### Band gap and shear modulus in a set of crystals that contain nitrogen

The table below lists the band gap and shear modulus of 8 crystals that contain nitrogen, as calculated with AM05 in SIESTA.

<table>
<tr><th>crystal</th><th>band gap (eV)</th><th>shear modulus (GPa)</th></tr>
<tr><td>YGaN2 (P-4m2)</td><td>0.39</td><td>32.1</td></tr>
<tr><td>ZrN (rock salt)</td><td>0.00</td><td>163.4</td></tr>
<tr><td>MgZr2N3Cl (P4/mmm)</td><td>0.00</td><td>72.7</td></tr>
<tr><td>KLaBrN (R3m)</td><td>2.19</td><td>21.4</td></tr>
<tr><td>ScN (P6_3/mmc)</td><td>0.33</td><td>73.4</td></tr>
<tr><td>Y3InN (Pm-3m)</td><td>0.00</td><td>68.8</td></tr>
<tr><td>MoN2 (P6_3/mmc)</td><td>1.15</td><td>217.6</td></tr>
<tr><td>ScAlN2 (P4/mmm)</td><td>0.57</td><td>179.6</td></tr>
</table>

In this table, the band gap and the shear modulus show no clear relation.